In UPET, we ran PET-MAD-S 1.6 calculations on 18 boron interstitials. The table holds the resulting maximum shift of a host atom and defect formation energy.

```
crystal  crystal structure                                                                     defect  max. shift of a host atom (Å)  defect formation energy (eV)
Ti3MoN2               Imm2    B interstitial, −3% biaxial strain in the (001) plane, cell of 31 atoms                            0.1                        -0.440
Nb8CN7               P-3m1                                           B interstitial, cell of 33 atoms                            0.4                         5.124
TiNbC2              P4/mmm                                           B interstitial, cell of 33 atoms                            0.3                         1.996
ZrZn2          cubic Laves                                           B interstitial, cell of 25 atoms                            0.6                         1.272
ZrMo2          cubic Laves                                           B interstitial, cell of 25 atoms                            0.6                         0.642
MgAl2                 Cmmm                                           B interstitial, cell of 37 atoms                            0.2                         0.792
V15Ru                Pm-3m                                           B interstitial, cell of 33 atoms                            0.5                         0.121
W2MoN3               P-6m2                                           B interstitial, cell of 25 atoms                            1.6                         1.770
CoSi2             fluorite                                           B interstitial, cell of 49 atoms                            2.0                         1.521
AlCu               WC type                                           B interstitial, cell of 37 atoms                            0.4                         1.713
Nb                     bcc                                           B interstitial, cell of 33 atoms                            0.5                         0.013
ThSb2                 Cmme  B interstitial, +1.5% biaxial strain in the (110) plane, cell of 25 atoms                            0.1                         1.533
Al7Cu                 Pmmm                                           B interstitial, cell of 33 atoms                            0.1                         1.252
Ti4NbN5               C2/m                                           B interstitial, cell of 31 atoms                            0.5                         4.819
TiSi                  Cmmm                                           B interstitial, cell of 33 atoms                            0.8                        -0.055
ZrCu5                F-43m                                           B interstitial, cell of 25 atoms                            0.6                         1.138
TaAl2C2           P6_3/mmc                                           B interstitial, cell of 41 atoms                            0.2                         1.238
MoN               P6_3/mmc                                           B interstitial, cell of 33 atoms                            0.2                         3.304
```

- With 5.124 eV, the defect formation energy of the B interstitial in Nb8CN7 is the highest in this table. The defect formation energy of the B interstitial in Ti3MoN2, -0.440 eV, is the lowest.
- In this table, the defect formation energy and the maximum shift of a host atom show no clear relation.
- Averaged over the 5 crystals that contain nitrogen, the defect formation energy comes to 2.915 eV. The other crystals average 1.014 eV.
- The B interstitial in CoSi2 and the B interstitial in ThSb2 have nearly the same defect formation energy (1.521 eV and 1.533 eV), but their maximum shift of a host atom differs clearly: 2.0 Å against 0.1 Å.

Each defect is neutral. Atoms added or removed are exchanged with the pure elements, and the energies are given on that basis.